# Calculated distance to the site's neighbours and change in volume per atom of point defects in crystals that contain zinc

Calculations with SevenNet-l3i5 in SevenNet 0.13.0 gave the distance to the site's neighbours and change in volume per atom of 12 point defects in crystals that contain zinc. The table shows the results.

| crystal | crystal structure | defect | mean distance to neighbours (Å) | change in volume (%) |
|---|---|---|---|---|
| ZnCdO2 | P3m1 | F-doped, cell of 36 atoms | 2.37 | 1.505 |
| Zn3MoN4 | Pmn2_1 | C-doped, cell of 32 atoms | 2.03 | 0.712 |
| Mg4Zn3O7 | R-3m | 16.7% In | 2.46 | 3.013 |
| ZnBeO2 | P3m1 | Bi-doped, cell of 48 atoms | 2.26 | 1.913 |
| Zn4SO3 | P-43m | N-doped, cell of 32 atoms | 1.96 | -0.059 |
| ZnS | P6_3mc | Hg-doped, cell of 32 atoms | 2.53 | 1.853 |
| Mg3Zn2O5 | R-3m | 20% F | 2.42 | 24.341 |
| MgZnCdO3 | Cmc2_1 | 16.7% N | 2.08 | 0.531 |
| ZnO | wurtzite | Mo-doped, cell of 36 atoms | 2.14 | 1.716 |
| ZnCuO2 | P3m1 | N-doped, cell of 36 atoms | 1.97 | -0.549 |
| MgZn4CdO6 | Pmm2 | Ga-doped, cell of 24 atoms | 1.90 | 0.160 |
| MgZn2HgS4 | P3m1 | 6.25% N | 2.06 | -2.517 |

- In this table, the distance to the site's neighbours of Hg-doped ZnS is the largest, at 2.53 Å. That of Ga-doped MgZn4CdO6 is the smallest, at 1.90 Å.
- There is a trend between the distance to the site's neighbours and the change in volume per atom. Crystals with a larger distance to the site's neighbours mostly show a larger change in volume per atom.
- MgZn2HgS4 with 6.25% N and Ga-doped MgZn4CdO6 go against this trend. MgZn2HgS4 with 6.25% N has the larger distance to the site's neighbours of the two, 2.06 Å against 1.90 Å. Yet its change in volume per atom is smaller: -2.517 % against 0.160 %.
- Hg-doped ZnS and Mg3Zn2O5 with 20% F also break the trend. Hg-doped ZnS has the larger distance to the site's neighbours, 2.53 Å compared with 2.42 Å. But its change in volume per atom, 1.853 %, is smaller than the 24.341 % of Mg3Zn2O5 with 20% F.